Calculated maximum atomic spin moment and work function for films that contain oxygen

Listed are 6 films that contain oxygen with their maximum atomic spin moment and work function, all calculated with LDA as implemented in CP2K 2026.2. All crystal structures are those relaxed with PBE before the present runs.

```
crystal        crystal structure                     film  max. spin moment of an atom (μB)  work function (eV)
Ti3SO5(110)                    –   10 Å, S at the surface                               0.2                 6.0
Ni2O3(0001)                 R-3c                    8.8 Å                               1.3                 5.7
Ti3SeO5(110)                   –  10 Å, Se at the surface                               0.3                 5.6
Ti3Se2O4(001)                  –   9 Å, Se at the surface                               0.6                 5.5
VO2(001)                  rutile                    5.7 Å                               1.3                 5.3
MnO(001)               rock salt                   11.1 Å                               4.8                 2.8
```

- Where the work function is larger, the maximum atomic spin moment is mostly smaller.
- The tendency does not hold for Ni2O3(0001) and Ti3Se2O4(001). With a larger work function (5.7 eV against 5.5 eV), Ni2O3(0001) still has a larger maximum atomic spin moment (1.3 μB against 0.6 μB).
- For the 3 crystals that contain titanium, the mean maximum atomic spin moment comes to 0.4 μB, while the other crystals give 2.5 μB.